The table lists ionisation energy, electron affinity and minimum direct gap for 12 films with (11-20) faces, calculated with LDA in Quantum ESPRESSO. These calculations start from structures that had already been relaxed with PBE.

```
crystal,crystal structure,film,ionisation energy (eV),electron affinity (eV),minimum direct gap (eV)
BaCO3(11-20),R3m,8.1 Å,5.4,1.52,3.949
BN(11-20),wurtzite,7.7 Å,6.9,3.10,4.098
GaAlN2(11-20),P3m1,9.5 Å,6.1,3.92,2.212
GaAlP2(11-20),P3m1,9.7 Å,5.8,4.25,1.792
GaInAsP(11-20),R3m,8.3 Å,5.3,4.26,1.050
InAlSb2(11-20),R3m,11.4 Å,4.9,4.32,0.623
InBP2(11-20),R3m,7.4 Å,5.2,4.67,0.689
Cd2AsCl(11-20),P3m1,9.0 Å,5.4,4.74,0.657
Cd2SeS(11-20),R3m,8.6 Å,6.1,4.74,1.319
Al4SbAsP2(11-20),R3m,10.1 Å,5.2,4.76,0.827
In2PN(11-20),P3m1,5.8 Å,5.5,4.96,0.580
ZnO(11-20),wurtzite,8.2 Å,6.5,5.22,1.297
```

There is a tendency for the electron affinity to be smaller in crystals whose minimum direct gap is larger. The tendency does not hold for ZnO(11-20) and InAlSb2(11-20). The minimum direct gap of ZnO(11-20) is larger, at 1.297 eV against 0.623 eV, but its electron affinity is larger: 5.22 eV against 4.32 eV.